The following table holds results for 6 elemental crystals, namely their volume per atom and band gap. These were computed with vdW-DF-cx in VASP.

```
crystal       volume per atom (Å³)  band gap (eV)
C (diamond)                    5.7           4.09
Se (P3_221)                   24.2           0.35
Se (P3_121)                   24.2           0.34
Ge (diamond)                  23.6           0.00
Al (fcc)                      16.3           0.00
Au (bcc)                      17.2           0.00
```

The values in the table do not show any clear tendency linking the volume per atom with the band gap.